**Table of density, bulk modulus, Fermi velocity and density of states near the Fermi level for crystals that contain tungsten**

These are calculated values, not measured ones: density, bulk modulus, Fermi velocity and density of states near the Fermi level for 8 crystals that contain tungsten, computed with PBE using the unnamed code.

```
crystal  structure  density (g/cm³)  bulk modulus (GPa)  mean Fermi velocity (×10⁵ m/s)  DOS within 0.2 eV of the Fermi level (states/eV per atom)
NiPtW2        Pmmm           17.678                 274                           3.458                                                        0.8
CoW2Si       F-43m           13.549                 243                           3.625                                                        0.5
TiWSi2       P-6m2            7.969                 169                           4.368                                                        0.5
TaWSi2       P-6m2           11.210                 195                           4.620                                                        0.5
W2SiC       P4/mmm           12.812                 244                           5.076                                                        0.6
ReW3          P2/m           19.322                 317                           5.969                                                        0.7
TiWC2       P4/mmm           10.367                 317                           6.948                                                        0.4
WN         WC type           15.891                 375                           7.033                                                        0.5
```

There is a tendency for the Fermi velocity to be higher where the bulk modulus is higher. The trend breaks for NiPtW2 and TaWSi2. Although NiPtW2 has the higher bulk modulus of the two (274 GPa and 195 GPa), its Fermi velocity is lower, at 3.458 ×10⁵ m/s against 4.620 ×10⁵ m/s. A close match in bulk modulus does not mean a close Fermi velocity. CoW2Si and W2SiC have 243 GPa and 244 GPa, but 3.625 ×10⁵ m/s and 5.076 ×10⁵ m/s. Averaged over the 4 entries that contain silicon, the bulk modulus is 213 GPa. The remaining crystals average 321 GPa. Of all entries, WN has the highest bulk modulus (375 GPa), while the bulk modulus of TiWSi2 is lowest (169 GPa).

Volumes from PBE usually come out slightly larger than measured ones, which makes the densities slightly too low.